Table of density and mean nearest-neighbour distance for crystals of space group I4/mcm

For 8 crystals of space group I4/mcm, the density and mean nearest-neighbour distance were calculated with MACE-MPA-0 in MACE. The results follow.

\begin{tabular}{lrr}
\hline
crystal & density (g/cm³) & mean nearest-neighbour distance (Å) \\
\hline
Zr2Ga & 6.9 & 2.816 \\
Ca5Si3 & 2.2 & 2.932 \\
GaTlTe2 & 6.7 & 2.885 \\
Ba5Si3 & 4.3 & 3.210 \\
Sr5Si3 & 3.4 & 3.084 \\
TaSb2 & 10.7 & 2.890 \\
Ta2B & 15.0 & 2.475 \\
InP & 5.7 & 2.737 \\
\hline
\end{tabular}

No crystal in the table exceeds the mean nearest-neighbour distance of Ba5Si3, which is 3.210 Å. None falls below that of Ta2B, which is 2.475 Å. A larger mean nearest-neighbour distance generally goes with a lower density. TaSb2 and InP depart from this. TaSb2 has the larger mean nearest-neighbour distance (2.890 Å against 2.737 Å), yet its density is higher (10.7 g/cm³ against 5.7 g/cm³). Likewise, the mean nearest-neighbour distance of Ba5Si3 is larger than that of Ca5Si3 (3.210 Å against 2.932 Å), but its density, at 4.3 g/cm³, is higher than that of Ca5Si3 (2.2 g/cm³). Down the group, the mean nearest-neighbour distance rises at every step: Ca5Si3 2.932 Å, Sr5Si3 3.084 Å, Ba5Si3 3.210 Å.